# A comparison of minimum direct gaps across crystals of space group Cm that contain selenium

For 9 crystals of space group Cm that contain selenium, the minimum direct gaps were calculated with r2SCAN, using GPAW, and the results are collected in the following table. Relaxation of the crystal structures was carried out in advance with PBEsol. Of the quantities listed, only the mean atomic mass is independent of the calculations, since it is fixed by the formula.

```
crystal       mean atomic mass (u)  minimum direct gap (eV)
Ag2HgSiTeSe3                 101.1                    0.335
Cd5HgTe3Se3                  115.2                    0.390
MgCd3Se2S2                    72.9                    1.548
Zn3CdTeSe3                    84.1                    0.898
Zn6Te5Se                      92.4                    1.684
Mg6Te5Se                      71.9                    2.966
Zn2Cd2TeSe3                   90.0                    0.880
Na2HgSiTeSe3                  79.9                    1.413
Zn4Se3S                       66.3                    2.093
```

A larger minimum direct gap is, for the most part, accompanied by a lower mean atomic mass. Zn6Te5Se departs from this tendency. Its minimum direct gap is larger than that of Zn3CdTeSe3 (1.684 eV against 0.898 eV), yet its mean atomic mass is higher (92.4 u against 84.1 u). Of the crystals in the table, 3 contain mercury. Their mean minimum direct gap is 0.713 eV, while that of the remaining crystals is 1.678 eV.